### Films with (110) faces: calculated ionisation energy and band gap

Here we present ionisation energy and band gap for 8 films with (110) faces, all calculated with PW91 in PySCF. The geometries used here come from earlier relaxations with PBEsol.

<table>
<tr><th>crystal</th><th>crystal structure</th><th>film</th><th>ionisation energy (eV)</th><th>band gap (eV)</th></tr>
<tr><td>BN(110)</td><td>zinc blende</td><td>6.4 Å</td><td>6.65</td><td>2.268</td></tr>
<tr><td>AlAgS2(110)</td><td>I-42d</td><td>9.9 Å</td><td>6.15</td><td>2.060</td></tr>
<tr><td>CdS(110)</td><td>zinc blende</td><td>10.3 Å</td><td>5.98</td><td>1.648</td></tr>
<tr><td>AlP(110)</td><td>zinc blende</td><td>17.4 Å</td><td>5.78</td><td>1.177</td></tr>
<tr><td>AgCl(110)</td><td>rock salt</td><td>21.2 Å</td><td>5.49</td><td>0.885</td></tr>
<tr><td>HgS(110)</td><td>zinc blende</td><td>6.2 Å</td><td>5.45</td><td>0.978</td></tr>
<tr><td>ZnSnAs2(110)</td><td>I-42d</td><td>4.1 Å</td><td>5.03</td><td>0.950</td></tr>
<tr><td>HgTe(110)</td><td>zinc blende</td><td>11.5 Å</td><td>4.77</td><td>0.442</td></tr>
</table>

As a general tendency, the band gap is larger in crystals whose ionisation energy is higher. For AgCl(110) and HgS(110) the pattern is reversed: AgCl(110) leads in ionisation energy (5.49 eV against 5.45 eV), yet its band gap is smaller (0.885 eV against 0.978 eV). BN(110) shows the highest ionisation energy in the table, at 6.65 eV, while HgTe(110) shows the lowest, at 4.77 eV.